Table of band gaps for crystals of three elements

I calculated the band gaps of 6 crystals of three elements with HSEsol, using the unnamed code, and the table lists the results. The structures used here had been relaxed beforehand with PBEsol, not with the method of the calculations themselves. Of the quantities listed, only the mean atomic mass is not a calculated value, because it is given by the formula.

| crystal | structure | mean atomic mass (u) | band gap (eV) |
|---|---|---|---|
| Rb2OsBr6 | Fm-3m | 93.40 | 0.00 |
| Cd2SeS | P4/mmm | 83.96 | 0.32 |
| SrSb2O6 | P-31m | 47.46 | 4.65 |
| YAlO3 | R-3c | 32.78 | 6.75 |
| RuPbO3 | Imma | 71.25 | 0.00 |
| Sc2InN3 | P-3m1 | 41.13 | 2.08 |

Among the crystals that contain oxygen, 3 in all, the band gap averages 3.80 eV. The remaining crystals average 0.80 eV. On the whole, the band gap is smaller where the mean atomic mass is higher. The tendency does not hold for Cd2SeS and RuPbO3: with 83.96 u the mean atomic mass of Cd2SeS is higher than the 71.25 u of RuPbO3, while the band gap of Cd2SeS, 0.32 eV, is larger than that of RuPbO3, 0.00 eV.